The table below lists elastic constant C12, Poisson's ratio, elastic constant C44 and Young's modulus for 16 crystals of two elements, all calculated with MEAM in LAMMPS.

```
crystal   structure  C12 (GPa)  Poisson's ratio  C44 (GPa)  Young's modulus (GPa)
Li3Mg5        Im-3m      15.02           0.2411       18.0                     30
YMg       CsCl type      35.03           0.2875       29.1                     57
Co5Pd3        P-6m2     165.25           0.3392       60.2                    200
MnFe2     CdI2 type      79.30           0.2767       63.0                    197
Ni2Pd     CdI2 type     142.23           0.3293       64.2                    192
V8Pt         I4/mmm     127.99           0.3383       65.8                    162
Ni4Pd          R-3m     137.64           0.3161       68.2                    207
TiNi      CsCl type     120.11           0.3238       81.3                    150
Pd4Mo          I4/m     171.11           0.3735       86.7                    163
CoPt7         Fm-3m     236.54           0.3804       89.2                    193
MnNi4        I4/mmm      78.95           0.3066      100.7                    203
FeNi3    Cu3Au type     132.98           0.2807      108.7                    243
Mn3Fe5        Im-3m     129.25           0.2905      110.9                    201
Co4Pd        I4/mmm     141.75           0.2949      120.2                    272
AlNi      CsCl type     137.18           0.3022      122.8                    188
CoNi7         Fm-3m     156.09           0.2920      129.8                    243
```

The elastic constant C12 runs from 15.02 GPa for Li3Mg5 up to 236.54 GPa for CoPt7. The Poisson's ratio and the elastic constant C12 move in the same direction for most of these crystals, with a higher Poisson's ratio generally meaning a higher elastic constant C12. The tendency does not hold for V8Pt and CoNi7. The Poisson's ratio is 0.3383 for V8Pt and 0.2920 for CoNi7, while the elastic constant C12 is 127.99 GPa and 156.09 GPa respectively, so the elastic constant C12 of V8Pt is lower. Likewise, when we compare MnNi4 with FeNi3, we see a higher Poisson's ratio for MnNi4 (0.3066 vs. 0.2807) together with a lower elastic constant C12 (78.95 GPa vs. 132.98 GPa). The Poisson's ratio hardly separates YMg (0.2875) from CoNi7 (0.2920), while the elastic constant C12 does: 35.03 GPa for YMg, 156.09 GPa for CoNi7.